Crystals that contain aluminium: volume per atom and maximum zone-centre phonon frequency without LO shift

In the table, 8 crystals that contain aluminium are given with their volume per atom and maximum zone-centre phonon frequency without LO shift, which were obtained from r2SCAN calculations in VASP. No calculation is needed for the mean atomic mass, which is given by the formula.

```
crystal                volume per atom (Å³)  max. phonon at Γ, no LO shift (cm⁻¹)  mean atomic mass (u)
LuAlAu (half-Heusler)                 22.62                                203.84                132.97
NbAl (WC type)                        17.18                                341.68                 59.94
AlCuAg (P3m1)                         14.76                                290.44                 66.13
Ti3AlN (Pm-3m)                        13.95                                643.22                 36.92
AlTlCO (P6_3mc)                       13.41                                755.10                 64.84
AlNi4Ge3 (Im-3m)                      12.25                                293.23                 59.96
Al2CoCu (P4/mmm)                      12.05                                368.97                 44.11
AlB3N4 (Amm2)                          7.04                               1083.44                 14.43
```

Maximum zone-centre phonon frequency without LO shift and mean atomic mass tend to run in opposite directions: where the maximum zone-centre phonon frequency without LO shift is higher, the mean atomic mass is mostly lower. This does not hold for every pair. AlTlCO has a higher maximum zone-centre phonon frequency without LO shift than NbAl (755.10 cm⁻¹ against 341.68 cm⁻¹), but a higher mean atomic mass (64.84 u against 59.94 u). For AlB3N4, a maximum zone-centre phonon frequency without LO shift of 1083.44 cm⁻¹ is calculated, which is the highest in the table. The lowest maximum zone-centre phonon frequency without LO shift is that of LuAlAu, 203.84 cm⁻¹.